GPAW 26.7.0 calculations with LDA gave the band gaps of the 10 crystals that contain indium in the table. Structures were relaxed beforehand with PBE. The mean atomic mass is not a calculated result but follows from the formula.

```
crystal            band gap (eV)  mean atomic mass (u)
AlIn3P4 (P-43m)              0.9                    62
GaInSbAs (Pmm2)              0.0                    95
LaInPtSi2 (Pmm2)             0.0                   101
Sc5In2N7 (C2/m)              0.6                    39
ScGa6InN8 (P-42m)            1.5                    43
Al2In2As3P (Pmm2)            0.5                    67
InCuO2 (R-3m)                0.2                    53
BaScInSi2 (Cmmm)             0.0                    71
In4Sb3As (P-4m2)             0.0                   112
InSn (P4/mmm)                0.0                   117
```

Crystals with a larger band gap tend to have a lower mean atomic mass. The tendency fails for AlIn3P4 compared with Sc5In2N7. Its band gap is larger (0.9 eV against 0.6 eV), but its mean atomic mass is higher (62 u against 39 u). Averaged over the 3 crystals that contain scandium, the band gap is 0.7 eV, against 0.2 eV for the rest.